Calculations with LDA in the unnamed code gave the density, lattice parameter a and formation energy shown here for 8 crystals of space group Fm-3m that contain oxygen.

| crystal | density (g/cm³) | a (Å) | formation energy (eV/atom) |
|---|---|---|---|
| MnCu6O8 | 6.8 | 8.201 | -0.92 |
| YNbCd2O6 | 6.2 | 8.157 | -2.13 |
| NaLaZr2O6 | 5.4 | 8.142 | -3.36 |
| BaSrNb2O6 | 6.5 | 8.029 | -3.23 |
| Ba2TiMoO6 | 6.9 | 7.912 | -3.17 |
| La2CoRuO6 | 7.9 | 7.665 | -2.44 |
| La2AlRuO6 | 7.5 | 7.619 | -3.02 |
| La2TiMnO6 | 7.2 | 7.604 | -3.28 |

The lattice parameter a is largest for MnCu6O8 (8.201 Å) and smallest for La2TiMnO6 (7.604 Å). A larger lattice parameter a mostly goes with a lower density in this set.

The tendency does not hold in every case. Compare MnCu6O8 and NaLaZr2O6: the former has the larger lattice parameter a (8.201 Å against 8.142 Å), but its density is higher (6.8 g/cm³ against 5.4 g/cm³). Averaged over the 4 crystals that contain lanthanum, the lattice parameter a is 7.758 Å. Over the others it is 8.075 Å. Calculations of this kind do not show whether all of these crystals can be made. Some exist only on paper.